For 11 crystals of four elements, the table reports the minimum direct gaps as calculated with LDA in CP2K 2026.2. The calculations use crystal structures relaxed beforehand with another method, PBE. The formula gives the mean atomic mass directly. It is not an outcome of the calculations.

| crystal | structure | minimum direct gap (eV) | mean atomic mass (u) |
|---|---|---|---|
| NaGaSi2O6 | C2/c | 4.04 | 24 |
| NaCaAsO4 | Pnma | 3.46 | 29 |
| Sc2GaInO6 | R3 | 2.94 | 37 |
| KAs4ClO6 | P6/mmm | 2.92 | 39 |
| Cs2CaZnBr6 | Fm-3m | 2.28 | 85 |
| ScGa2InO6 | P-3m1 | 1.97 | 40 |
| Mg3Zn4CdO8 | Pm | 1.05 | 36 |
| Zn2GaInO5 | P6_3/mmc | 1.01 | 44 |
| Zn4GaInO7 | P6_3/mmc | 0.80 | 43 |
| MgZn4CdO6 | Cm | 0.65 | 41 |
| GaCuSeS | Cc | 0.17 | 61 |

Crystals with a higher mean atomic mass tend to have a smaller minimum direct gap, though not in every case. Cs2CaZnBr6 runs against this trend. Its mean atomic mass is higher than that of MgZn4CdO6 (85 u against 41 u), yet its minimum direct gap is larger (2.28 eV against 0.65 eV). The table places NaGaSi2O6 at the top in minimum direct gap with 4.04 eV and GaCuSeS at the bottom with 0.17 eV. The 5 crystals that contain zinc have a mean minimum direct gap of 1.16 eV, the others a mean of 2.58 eV.

Calculations of this kind do not show whether all of these crystals can be made. Some of them exist only on paper.